The table below lists the Fermi velocity and density of states near the Fermi level of 12 crystals that contain silicon, calculated with PBE in GPAW. The geometries were taken from an earlier relaxation carried out with r2SCAN. Unlike the other columns, the mean atomic mass is derived from the formula alone and was not calculated.

| crystal | mean atomic mass (u) | mean Fermi velocity (×10⁵ m/s) | DOS within 0.2 eV of the Fermi level (states/eV per atom) |
|---|---|---|---|
| PtSi (CsCl type) | 111.58 | 9.8 | 0.33 |
| PtSi (NiAs type) | 111.58 | 8.9 | 0.36 |
| PtSi (zinc blende) | 111.58 | 9.6 | 0.41 |
| ZrHfSiGe (Pmmm) | 92.61 | 4.4 | 0.41 |
| NbWSiC (Pmm2) | 79.21 | 4.0 | 0.46 |
| HfSi2 (fluorite) | 78.22 | 5.2 | 0.75 |
| HfSi2 (P6/mmm) | 78.22 | 7.6 | 0.52 |
| ZrMoSiGe (Pmmm) | 71.97 | 5.3 | 0.57 |
| ZrTiSiGe (Pmmm) | 59.95 | 3.5 | 0.53 |
| TiNbSiC (R3m) | 45.22 | 3.9 | 0.62 |
| ScSi (Cmcm) | 36.52 | 4.2 | 0.53 |
| CaSi (Cmcm) | 34.08 | 3.4 | 0.44 |

The density of states near the Fermi level ranges from 0.33 states/eV per atom for PtSi (CsCl type) to 0.75 states/eV per atom for HfSi2 (fluorite). Crystals with a higher mean atomic mass tend to have a lower density of states near the Fermi level, although the relation is not strict. One departure from the trend concerns HfSi2 (fluorite) and CaSi. With a mean atomic mass of 78.22 u, HfSi2 (fluorite) lies above CaSi at 34.08 u, but its density of states near the Fermi level, 0.75 states/eV per atom, is higher than that of CaSi, 0.44 states/eV per atom. Averaged over the 3 crystals that contain platinum, the density of states near the Fermi level is 0.37 states/eV per atom. For the others, the average is 0.54 states/eV per atom. NbWSiC and HfSi2 (fluorite) differ little in mean atomic mass, with 79.21 u and 78.22 u respectively, but considerably in density of states near the Fermi level, with 0.46 states/eV per atom and 0.75 states/eV per atom.

Calculations of this kind do not establish whether all of these crystals can be synthesised, and some of them exist only on paper.